## Mean nearest-neighbour distance, formation energy, elastic constant C11 and elastic constant C44 of crystals that contain chlorine from calculation

The following table gives the mean nearest-neighbour distance, formation energy, elastic constant C11 and elastic constant C44 for 10 crystals that contain chlorine. These values come from PET-OMAD-S calculations carried out in UPET.

| crystal | structure | mean nearest-neighbour distance (Å) | formation energy (eV/atom) | C11 (GPa) | C44 (GPa) |
|---|---|---|---|---|---|
| Na3LiCl4 | P-43m | 2.495 | -1.76 | 21 | 4.80 |
| Na4TlBrCl4 | R-3m | 2.871 | -1.62 | 37 | 16.78 |
| Li6MgCl8 | Fm-3m | 2.513 | -1.89 | 51 | 20.20 |
| Ba2AsCl | R-3m | 3.246 | -1.70 | 52 | 18.17 |
| Cs2SrSnCl6 | P4/mmm | 2.996 | -1.90 | 56 | 5.47 |
| Ba2PCl | R-3m | 3.196 | -1.67 | 56 | 17.57 |
| Cs2CdSnCl6 | P4/mmm | 2.842 | -1.50 | 58 | 8.34 |
| Li4AgCl5 | R-3m | 2.559 | -1.57 | 58 | 15.87 |
| KCdCl3 | cubic perovskite | 2.792 | -1.44 | 64 | 9.61 |
| Li4BN2Cl | P4/mmm | 1.870 | -0.90 | 73 | 0.03 |

A higher formation energy is, in most cases, accompanied by a higher elastic constant C11. The trend does not hold for Na4TlBrCl4 and Cs2SrSnCl6. Although the formation energy of Na4TlBrCl4 is higher (-1.62 eV/atom compared with -1.90 eV/atom), its elastic constant C11 is lower, at 37 GPa against 56 GPa. The elastic constant C11 spans from 21 GPa for Na3LiCl4 to 73 GPa for Li4BN2Cl.